**Calculated density and mean nearest-neighbour distance of crystals of the CsCl type that contain tungsten**

Using Quantum ESPRESSO, the density and mean nearest-neighbour distance were calculated at the PBE level for 9 crystals of the CsCl type that contain tungsten, and the values are summarised in the following table. It should be borne in mind that the mean atomic mass is determined by the formula and not by the calculations.

| crystal | density (g/cm³) | mean nearest-neighbour distance (Å) | mean atomic mass (u) |
|---|---|---|---|
| InW | 13.531 | 2.8767 | 149.33 |
| TaW | 17.791 | 2.8069 | 182.39 |
| NbW | 13.524 | 2.8051 | 138.37 |
| AuW | 18.721 | 2.7995 | 190.41 |
| TiW | 11.996 | 2.7515 | 115.85 |
| WMo | 14.597 | 2.7445 | 139.90 |
| VW | 13.345 | 2.6673 | 117.39 |
| WSi | 12.319 | 2.6474 | 105.96 |
| FeW | 14.566 | 2.6084 | 119.84 |

In general, the density tends to be higher where the mean atomic mass is higher. InW and WMo depart from this pattern: with 149.33 u against 139.90 u, InW has the higher mean atomic mass, yet its density of 13.531 g/cm³ is lower than the 14.597 g/cm³ found for WMo. Although its atoms are heavier, InW is the less dense of the two because they take up more room, 18.3 Å³ per atom against 15.9 Å³ for WMo. The series VW 13.345 g/cm³, NbW 13.524 g/cm³, TaW 17.791 g/cm³ differs only in one element, taken successively down a group, and the density rises monotonically along it.

With PBE, calculated volumes are generally a little too large, which makes the densities slightly too low.